Computed density, effective hole mass and minimum direct gap for crystals that contain germanium

For 9 crystals that contain germanium, the table gives the density, effective hole mass and minimum direct gap. These are calculated values, obtained with LDA in SIESTA 5.4.2.

```
crystal      structure  density (g/cm³)  hole mass (mₑ)  minimum direct gap (eV)
ScGeBiTe4          R3m              6.8            0.17                     0.69
GePbC2           P-4m2              8.6            0.17                     0.74
Y2Ge2O5          P-3m1              5.3            1.50                     0.82
Ge3SnO8           Immm              6.4            1.29                     0.90
SiGe2SnO8         Cmm2              6.0            1.35                     1.51
SiGeO4            Cmmm              5.4            1.26                     2.93
GeC        zinc blende              5.9            0.34                     3.75
Si3GeO8           Cmmm              4.9            1.22                     3.80
Si3GeO8           Pmmm              4.9            1.24                     3.86
```

The density and the minimum direct gap tend to move in opposite directions, so a higher density usually comes with a smaller minimum direct gap. Compare SiGe2SnO8 and Y2Ge2O5. The density is higher for SiGe2SnO8 (6.0 g/cm³ against 5.3 g/cm³), but the minimum direct gap of SiGe2SnO8 is larger (1.51 eV against 0.82 eV), contrary to the trend. The minimum direct gap is largest for Si3GeO8 (Pmmm), with 3.86 eV, and smallest for ScGeBiTe4, with 0.69 eV.